Each of the 10 crystals of space group Pnnm in the table was calculated with PET-OMAD-S in UPET 0.3.1, and the columns give the resulting Poisson's ratio and minimum optical phonon frequency.

| crystal | Poisson's ratio | min. optical phonon at Γ (cm⁻¹) |
|---|---|---|
| SrCl2 | 0.355 | 46.2 |
| CaCl2 | 0.340 | 47.4 |
| CdCl2 | 0.323 | 52.6 |
| CaI2 | 0.320 | 29.7 |
| RuSe2 | 0.258 | 119.9 |
| FeTe2 | 0.235 | 102.6 |
| OsAs2 | 0.227 | 115.9 |
| RuAs2 | 0.226 | 121.7 |
| FeP2 | 0.199 | 186.8 |
| FeS2 | 0.192 | 199.4 |

The Poisson's ratio ranges from 0.192 for FeS2 to 0.355 for SrCl2. Most crystals with a higher minimum optical phonon frequency show a lower Poisson's ratio, although the pattern is not strict. CaCl2 has a higher minimum optical phonon frequency than CaI2 (47.4 cm⁻¹ against 29.7 cm⁻¹), yet its Poisson's ratio is higher: 0.340 against 0.320. Averaged over the 3 crystals that contain chlorine, the Poisson's ratio is 0.339, compared with 0.237 for the rest.